**Table of formation energy and lattice parameter c for crystals of space group P-3c1**

Below are formation energy and lattice parameter c of 6 crystals of space group P-3c1. All values were calculated with PBE+U in VASP.

\begin{tabular}{lrr}
\hline
crystal & formation energy (eV/atom) & c (Å) \\
\hline
Ta2Zn2Ni2O9 & -2.353 & 14.23 \\
Ta2V2Ni2O9 & -2.485 & 14.51 \\
Ta2Cd2Ni2O9 & -2.268 & 14.92 \\
MgCr2Si2O8 & -2.656 & 15.02 \\
CaCr2Si2O8 & -2.778 & 15.83 \\
SrCr2Si2O8 & -2.788 & 16.37 \\
\hline
\end{tabular}

Crystals with a larger lattice parameter c mostly have a lower formation energy, with some exceptions. One exception: the lattice parameter c of Ta2Cd2Ni2O9 is larger than that of Ta2Zn2Ni2O9, 14.92 Å against 14.23 Å, yet its formation energy, -2.268 eV/atom, is higher than -2.353 eV/atom. Formation energy is highest for Ta2Cd2Ni2O9 (-2.268 eV/atom) and lowest for SrCr2Si2O8 (-2.788 eV/atom).